## Progress table: electron affinity, band gap and mean nearest-neighbour distance of films with (001) faces

I have now computed electron affinity, band gap and mean nearest-neighbour distance for 10 films with (001) faces with LDA, running GPAW 26.7.0, and the results are collected in the following table.

| crystal | crystal structure | film | electron affinity (eV) | band gap (eV) | mean nearest-neighbour distance (Å) |
|---|---|---|---|---|---|
| BaCO3(001) | Pnma | 13.3 Å | 0.736 | 3.68 | 1.557 |
| MgSiO3(001) | Pnma | 4.8 Å | 2.901 | 3.43 | 1.764 |
| Ba2SnO4(001) | I4/mmm | 13.2 Å | 1.396 | 2.68 | 2.228 |
| NaF(001) | rock salt | 11.3 Å | 1.214 | 5.96 | 2.255 |
| YN(001) | rock salt | 7.2 Å | 3.250 | 0.18 | 2.327 |
| LiBeAs(001) | P4/nmm | 12.1 Å | 2.315 | 1.08 | 2.413 |
| RbF(001) | rock salt | 13.7 Å | 0.907 | 5.17 | 2.709 |
| Sn2Pb3S5(001) | – | 15 Å, Sn at the surface | 4.272 | 0.46 | 2.740 |
| SrPb2S3(001) | – | 9 Å, Pb at the surface | 3.806 | 0.93 | 2.843 |
| SrS(001) | rock salt | 14.8 Å | 2.541 | 2.21 | 2.931 |

As far as I can see, the electron affinity tends to run against the band gap: where the band gap is larger, the electron affinity is usually smaller. The trend does not hold for MgSiO3(001) and LiBeAs(001). Although the band gap of MgSiO3(001) is larger (3.43 eV compared with 1.08 eV), its electron affinity of 2.901 eV is larger than the 2.315 eV of LiBeAs(001). I find the largest band gap for NaF(001), at 5.96 eV, and the smallest band gap for YN(001), at 0.18 eV. I split the table: the mean band gap is 1.20 eV for the 3 crystals that contain sulfur and 3.17 eV for the remaining ones.